**Point defects in crystals that contain sulfur: maximum gap near the Fermi level, substitution energy, distance to the site's neighbours and maximum atomic spin moment**

This table collects calculated maximum gap near the Fermi level, substitution energy, distance to the site's neighbours and maximum atomic spin moment for 9 point defects in crystals that contain sulfur, obtained with HSE06 as implemented in the unnamed code.

| crystal | crystal structure | defect | max. gap near the Fermi level (eV) | substitution energy (eV) | mean distance to neighbours (Å) | max. spin moment of an atom (μB) |
|---|---|---|---|---|---|---|
| CdCu2SiS4 | Pmn2_1 | Sb-doped, cell of 32 atoms | 0.770 | 2.9 | 2.4907 | 0.183 |
| In2S3 | R-3c | Sb-doped, cell of 40 atoms | 0.661 | 2.7 | 2.8405 | 0.327 |
| Cu2ZnSnS4 | I-4 | Fe-doped, cell of 32 atoms | 1.407 | 0.2 | 2.3608 | 3.527 |
| Cd5S4O | I-4m2 | P-doped, cell of 30 atoms | 0.854 | 2.7 | 2.5547 | 0.444 |
| Ag3AsS4 | Pmn2_1 | Br-doped, cell of 32 atoms | 0.729 | 0.1 | 2.7989 | 0.178 |
| SnS | Pnma | Ir-doped, cell of 32 atoms | 0.926 | 2.0 | 2.3836 | 0.498 |
| ZnCu2SiS4 | Pmn2_1 | Sb-doped, cell of 32 atoms | 1.062 | 2.9 | 2.4919 | 0.160 |
| ZnS | R3m | Co-doped, cell of 30 atoms | 3.240 | 0.1 | 2.3348 | 2.594 |
| MgHgS2 | Cm | Cu-doped, cell of 32 atoms | 1.001 | 3.2 | 2.3325 | 0.546 |

At 3.240 eV, the maximum gap near the Fermi level of Co-doped ZnS is the largest in the table, while Sb-doped In2S3 has the smallest, 0.661 eV. Across the table, maximum gap near the Fermi level and distance to the site's neighbours tend to move in opposite directions: where the maximum gap near the Fermi level is larger, the distance to the site's neighbours is mostly smaller. This does not hold for Fe-doped Cu2ZnSnS4 and Cu-doped MgHgS2. The maximum gap near the Fermi level of Fe-doped Cu2ZnSnS4 is larger (1.407 eV against 1.001 eV), while its distance to the site's neighbours is larger (2.3608 Å against 2.3325 Å). Likewise, the pair of Sb-doped ZnCu2SiS4 and Ir-doped SnS does not follow the pattern, since Sb-doped ZnCu2SiS4 has the larger maximum gap near the Fermi level (1.062 eV against 0.926 eV) while its distance to the site's neighbours (2.4919 Å) is larger than that of Ir-doped SnS (2.3836 Å). Averaged over the 3 crystals that contain zinc, the maximum gap near the Fermi level is 1.903 eV, compared with 0.824 eV for the rest.

Defect energies refer to neutral defects, with atoms exchanged with the pure elements.